Here are 9 crystals that contain oxygen with their minimum direct gaps. The values come from PBE+D3 calculations run in ABINIT 10.8.3. Before these calculations, the structures had been relaxed with PBEsol. The mean atomic mass is simply taken from each formula and isn't part of the calculated results.

| crystal | mean atomic mass (u) | minimum direct gap (eV) |
|---|---|---|
| CO2 (Ima2) | 15 | 7.2 |
| SiO2 (P3_221) | 20 | 6.1 |
| MgO (rock salt) | 20 | 4.8 |
| LiH2BrO (Cmcm) | 21 | 4.7 |
| LiH2IO (Cmcm) | 30 | 3.8 |
| LiIO3 (P6_3) | 36 | 3.5 |
| AlGaO3 (R3m) | 29 | 2.7 |
| SnO2 (P3_221) | 50 | 1.8 |
| ZnSnO3 (C2/m) | 46 | 0.9 |

There is a rough inverse trend. A higher mean atomic mass usually comes with a smaller minimum direct gap. LiH2IO and AlGaO3 go against this. LiH2IO has the higher mean atomic mass of the two (30 u against 29 u), yet its minimum direct gap is larger: 3.8 eV against 2.7 eV. CO2 has the largest minimum direct gap in the table at 7.2 eV, and ZnSnO3 the smallest at 0.9 eV.